### Maximum atomic spin moments of crystals that contain cobalt

For 18 crystals that contain cobalt, the maximum atomic spin moments were calculated with LDA using GPAW 26.7.0, and the results are given below. The geometries had been relaxed with a different method, r2SCAN, prior to these calculations. The mean atomic mass followed from the formula and was not part of the calculated results.

```
crystal	structure	mean atomic mass (u)	max. spin moment of an atom (μB)
ZnCr4CoO8	F-43m	33	2.690
Cr4CdCoO8	F-43m	36	2.701
Ca2CoWO6	Fm-3m	42	2.550
Co7Ni	Pmm2	59	1.617
Co4Ni5Cu3	Pmm2	60	1.682
Al4Co2Pt	Cm	60	0.336
Al7Co5Pt2	P2/m	62	0.503
Co2As	P4/nmm	64	0.613
LaCo5	P6/mmm	72	1.515
Co6NiIr	P-6m2	76	1.562
NbCo	WC type	76	0.608
InCo2	P6_3/mmc	78	1.489
Ga4Co3Ir	Im-3m	81	0.073
CoRu3	Pmm2	91	0.002
CoNi2Ir3Si3	P3m1	93	0.678
CoRu4Mo3	C2	94	0.717
Co5IrWMo	Amm2	96	0.000
Ga4CoIr3	Im-3m	114	0.000
```

A higher mean atomic mass generally went together with a smaller maximum atomic spin moment. One exception was InCo2: its mean atomic mass was higher than that of Al4Co2Pt (78 u against 60 u), yet its maximum atomic spin moment was larger (1.489 μB against 0.336 μB).

Another exception was found for CoRu4Mo3 and Al7Co5Pt2. The mean atomic mass of CoRu4Mo3, 94 u, was higher than that of Al7Co5Pt2, 62 u, but the maximum atomic spin moment of CoRu4Mo3, 0.717 μB, was larger than that of Al7Co5Pt2, 0.503 μB. The 3 crystals that contain oxygen had a mean maximum atomic spin moment of 2.647 μB, the others one of 0.760 μB. A similar mean atomic mass did not mean a similar maximum atomic spin moment: Co7Ni and Al4Co2Pt had 59 u and 60 u, yet 1.617 μB and 0.336 μB.

Whether each of these crystals can actually be made was not shown by the calculations. Some of them exist only on paper.